For 11 point defects in crystals that contain magnesium, the change in volume per atom and gap between filled and empty levels given here were computed at the PBEsol level using VASP 6.6.1.

```
crystal    crystal structure                      defect  change in volume (%)  gap between filled and empty levels (eV)
MgZn2CdO4                 Pm                      25% In                  4.82                                      0.00
MgSiN2                Pna2_1                    12.5% Sb                  4.04                                      0.14
MgZnCdO3                P3m1  In-doped, cell of 24 atoms                  3.84                                      0.00
MgZn2O3                   R3  Sn-doped, cell of 24 atoms                  3.69                                      1.10
MgCdSn2P4                I-4  Sb-doped, cell of 32 atoms                  2.15                                      0.00
Mg3BN3              P6_3/mmc   F-doped, cell of 42 atoms                  1.10                                      1.40
MgCdSn2O6                 R3                     8.33% N                  1.05                                      0.28
MgSiO3                  C2/m   F-doped, cell of 30 atoms                  0.99                                      0.00
SrMg2N2                 P4mm   C-doped, cell of 40 atoms                  0.96                                      0.20
MgTa2O6             P4_2/mnm  Nb-doped, cell of 36 atoms                 −0.07                                      2.74
MgMoN2              P6_3/mmc   V-doped, cell of 32 atoms                 −0.71                                      0.00
```

Within this table, knowing the gap between filled and empty levels of a crystal gives little indication of its change in volume per atom.